Computed maximum atomic spin moments: crystals of space group Cmcm

This page collects calculated maximum atomic spin moments for 16 crystals of space group Cmcm. The calculations were carried out in VASP 6.6.1 at the r2SCAN level. All structures had been relaxed beforehand, with PBE+U. Mean atomic masses are taken from the formulas and are not results of the calculations. It should be kept in mind that some of these crystals exist only on paper. Calculations of this kind do not establish whether they can be made.

```
crystal     max. spin moment of an atom (μB)  mean atomic mass (u)
MnCrO3F2                                4.44                    28
Mn2SnO5                                 3.71                    39
CsNaCrO3                                2.04                    43
Na6VO5                                  0.99                    22
SrMn2Si2O7                              4.48                    30
RbTiMnF7                                4.62                    32
K3CrCuO4                                3.44                    33
CsZrFeF7                                3.73                    41
BaNi2B2O7                               1.86                    32
MnCuPO4                                 4.58                    30
YMg2VO6                                 0.00                    28
Fe3BiO6                                 3.95                    47
Na3Co2O4                                1.49                    28
Ti2NiO5                                 1.67                    29
LiZrMnF7                                4.64                    29
CaNi4O6                                 1.37                    34
```

Of all crystals in the table, YMg2VO6 has the smallest maximum atomic spin moment (0.00 μB) and LiZrMnF7 the largest (4.64 μB). Between mean atomic mass and maximum atomic spin moment, no clear connection can be made out for these crystals. The mean maximum atomic spin moment is 4.41 μB for the 6 crystals that contain manganese and 2.05 μB for all others.